Minimum direct gap, effective hole mass, minimum optical phonon frequency and volume per atom for crystals of space group P-3m1 that contain oxygen

Below are the minimum direct gap, effective hole mass, minimum optical phonon frequency and volume per atom of 13 crystals of space group P-3m1 that contain oxygen, each obtained from a PBE calculation in the unnamed code.

| crystal | minimum direct gap (eV) | hole mass (mₑ) | min. optical phonon at Γ (cm⁻¹) | volume per atom (Å³) |
|---|---|---|---|---|
| LaScAl2O6 | 3.9 | 1.742 | 104.67 | 12.110 |
| LaAl2BiO6 | 2.5 | 2.030 | 63.87 | 13.509 |
| Mg3ZrSn2O9 | 1.6 | 1.780 | -254.69 | 13.826 |
| LuYAl2O6 | 3.8 | 1.252 | 92.96 | 11.807 |
| Zr2HfO6 | 3.7 | 0.718 | 87.59 | 11.118 |
| V2Ag4O7 | 0.6 | 1.866 | -147.13 | 17.296 |
| Zr2GeO6 | 2.3 | 1.009 | -50.10 | 10.615 |
| MgNb2Pb3O9 | 2.6 | 0.490 | -100.55 | 13.517 |
| Sr3CaNb2O9 | 3.0 | 1.684 | -157.48 | 14.582 |
| La2YAl3O9 | 3.5 | 0.863 | -174.73 | 10.808 |
| La2ScAl3O9 | 2.2 | 0.805 | -256.41 | 10.639 |
| YScAl2O6 | 4.1 | 1.198 | 118.79 | 11.291 |
| ZrGe3Sn2O9 | 2.3 | 1.814 | -231.24 | 14.237 |

YScAl2O6 has the highest minimum optical phonon frequency in the table (118.79 cm⁻¹), and La2ScAl3O9 has the lowest minimum optical phonon frequency (-256.41 cm⁻¹). A larger minimum direct gap mostly goes with a higher minimum optical phonon frequency in this table. Compare La2YAl3O9 and Zr2GeO6: minimum direct gap 3.5 eV against 2.3 eV, minimum optical phonon frequency -174.73 cm⁻¹ against -50.10 cm⁻¹. Despite the larger minimum direct gap, La2YAl3O9 has the lower minimum optical phonon frequency. Where the phonon table gives a negative frequency, the frequency is imaginary, and the structure is not stable in the form computed.